Values of Debye temperature and Drude plasma energy for crystals that contain carbon

Calculated Debye temperature and Drude plasma energy are given here for 10 crystals that contain carbon. The method is PBEsol, and the program is the unnamed code.

\begin{tabular}{lrr}
\hline
crystal & elastic Debye temperature (K) & Drude plasma energy (eV) \\
\hline
RuMoSiC (P3m1) & 448 & 3.90 \\
Ta2Mo2CN (I-4m2) & 501 & 4.30 \\
VWC (Pmn2\_1) & 550 & 4.83 \\
Hf2NbCN2 (P-3m1) & 579 & 6.43 \\
ZrTaCN (P3m1) & 580 & 4.12 \\
TaC (rock salt) & 591 & 8.29 \\
NbW2CN2 (Cm) & 654 & 4.65 \\
VMoC (P3m1) & 658 & 5.14 \\
Zr2VC3 (P-3m1) & 765 & 3.71 \\
MoSi2C3 (P3m1) & 767 & 2.53 \\
\hline
\end{tabular}

In this table the Drude plasma energy and the Debye temperature show no clear relation. The Drude plasma energy ranges from 2.53 eV for MoSi2C3 to 8.29 eV for TaC. In the table, 4 crystals contain molybdenum. Their mean Drude plasma energy is 3.97 eV, against 5.34 eV for the rest.